# Formation energy and mean nearest-neighbour distance of crystals of four elements

We use VASP 6.6.1 with PBE+D3(BJ) to calculate the formation energy and mean nearest-neighbour distance of 11 crystals of four elements. The table shows the results.

| crystal | structure | formation energy (eV/atom) | mean nearest-neighbour distance (Å) |
|---|---|---|---|
| GaBiTe2Se | R3m | −0.2419 | 2.877 |
| Ti2TeSe2S | P-3m1 | −0.9543 | 2.545 |
| TiPd2Te4Se2 | P3m1 | −0.4209 | 2.652 |
| ZrTiSn2S8 | P2 | −0.9630 | 2.474 |
| Ta2W2TeSe7 | Cm | −0.6060 | 2.568 |
| HfTiSe2S2 | P3m1 | −1.3689 | 2.518 |
| ReMoSe2S2 | Pm | −0.5625 | 2.427 |
| GePbCS | P3m1 | 0.4055 | 2.296 |
| ZrVSe2S2 | P3m1 | −1.0966 | 2.501 |
| GaCuI2Br2 | C2/m | −0.6287 | 2.694 |
| Rb2CaH2Cl2 | P4/mmm | −1.3440 | 2.677 |

Of all the crystals here, GePbCS shows the highest formation energy, at 0.4055 eV/atom, while HfTiSe2S2 shows the lowest formation energy, at −1.3689 eV/atom. In this table, the mean nearest-neighbour distance and the formation energy show no clear relation. With a mean nearest-neighbour distance of 2.694 Å for GaCuI2Br2 and 2.677 Å for Rb2CaH2Cl2, the two crystals are almost equal in this respect, yet the formation energy is −0.6287 eV/atom for GaCuI2Br2 and −1.3440 eV/atom for Rb2CaH2Cl2.